**Mean nearest-neighbour distance and surface energy for a set of films that contain aluminium**

The table below lists the mean nearest-neighbour distance and surface energy of 10 films that contain aluminium. All values were calculated with PET-OMat-S in UPET.

```
crystal        crystal structure    film  mean nearest-neighbour distance (Å)  surface energy (J/m²)
NbAl2Ru3(010)               Cmmm   6.4 Å                                2.633                    2.1
Al4Ni3Pt(100)               Cmmm  14.6 Å                                2.498                    2.0
AlCu3Pt4(100)             I4/mmm   5.9 Å                                2.592                    1.8
TiAl3(100)                I4/mmm   7.6 Å                                2.699                    1.7
Al3Ni2(0001)               P-3m1  19.7 Å                                2.431                    1.7
AlWCN(11-20)                P3m1   6.2 Å                                1.914                    1.6
AlN(0001)               P6_3/mmc  12.6 Å                                1.914                    0.7
GaAlP2(11-20)               P3m1   9.6 Å                                2.353                    0.7
Al2AsP(11-20)               P3m1   7.9 Å                                2.369                    0.7
Al3AsP2(100)               I-4m2   3.9 Å                                2.329                    0.7
```

Crystals with a higher surface energy mostly have a larger mean nearest-neighbour distance as well, though this is a tendency and not a strict rule. The trend does not hold for Al4Ni3Pt(100) and TiAl3(100). The surface energy is 2.0 J/m² for Al4Ni3Pt(100) and 1.7 J/m² for TiAl3(100), while the mean nearest-neighbour distance is 2.498 Å and 2.699 Å respectively, so the mean nearest-neighbour distance of Al4Ni3Pt(100) is smaller. AlWCN(11-20) is a further exception. Its surface energy is higher than that of GaAlP2(11-20) (1.6 J/m² against 0.7 J/m²), yet its mean nearest-neighbour distance is smaller than that of GaAlP2(11-20) (1.914 Å against 2.353 Å). If we separate out the 3 crystals that contain phosphorus, their mean surface energy comes to 0.7 J/m², against 1.7 J/m² for the rest.